The values in the table below are the layer spacing and energy above the bulk of 14 sheets that contain sulfur, calculated with HSE06+D3 using VASP 6.6.1.

<table>
<tr><th>crystal</th><th>form</th><th>layer spacing (Å)</th><th>energy above the bulk (J/m²)</th></tr>
<tr><td>SbS2</td><td>4 layers</td><td>5.20</td><td>0.40</td></tr>
<tr><td>Mo2SeS3</td><td>3 layers</td><td>6.35</td><td>0.38</td></tr>
<tr><td>WMoS4</td><td>2 layers</td><td>6.32</td><td>0.37</td></tr>
<tr><td>Mo4Se7S</td><td>2 layers</td><td>6.55</td><td>0.36</td></tr>
<tr><td>PdPt3S8</td><td>2 layers</td><td>5.58</td><td>0.31</td></tr>
<tr><td>V2Pd3S8</td><td>3 layers</td><td>6.85</td><td>0.28</td></tr>
<tr><td>Hf2TiSe4S2</td><td>2 layers</td><td>6.24</td><td>0.27</td></tr>
<tr><td>SiS2</td><td>2 layers</td><td>6.01</td><td>0.27</td></tr>
<tr><td>ZrS3</td><td>2 layers</td><td>9.14</td><td>0.26</td></tr>
<tr><td>ZrHf4S10</td><td>2 layers</td><td>6.04</td><td>0.25</td></tr>
<tr><td>InSbS</td><td>4 layers</td><td>5.72</td><td>0.23</td></tr>
<tr><td>SnS2</td><td>2 layers</td><td>6.16</td><td>0.22</td></tr>
<tr><td>Sn4TeS7</td><td>2 layers</td><td>6.34</td><td>0.22</td></tr>
<tr><td>SiS</td><td>4 layers</td><td>7.01</td><td>0.19</td></tr>
</table>

Sorting the table by layer spacing does not bring the energy above the bulk into any recognisable order. WMoS4 and Sn4TeS7 have nearly the same layer spacing, 6.32 Å and 6.34 Å, yet their energies above the bulk differ clearly, at 0.37 J/m² and 0.22 J/m². SbS2 comes out with the highest energy above the bulk in the table (0.40 J/m²), and SiS with the lowest energy above the bulk (0.19 J/m²).